Computed band gaps for crystals that contain nitrogen

For 6 crystals that contain nitrogen, we calculated the band gaps. The calculations used PBE+D3(BJ) and were carried out in VASP 6.6.1. Before these calculations, the structures had already been relaxed with LDA. Unlike the other columns, the mean atomic mass is not a calculated value. It is read off the formula.

```
crystal,mean atomic mass (u),band gap (eV)
Si2N2O (Cmc2_1),20.04,5.1
KNO3 (Pnma),20.22,2.9
Si2GeN4 (P2_1/m),26.40,3.9
Ge3N4 (P6_3/m),39.13,2.4
Ge3N4 (Fd-3m),39.13,2.3
Ge2N2O (Cmc2_1),37.85,2.9
```

Si2N2O has the largest band gap in the table. The smallest belongs to Ge3N4 (Fd-3m). Crystals with a larger band gap tend to have a lower mean atomic mass. Si2GeN4 and KNO3 go against this tendency. Si2GeN4 has the larger band gap, 3.9 eV against 2.9 eV. Yet its mean atomic mass is higher, 26.40 u against 20.22 u.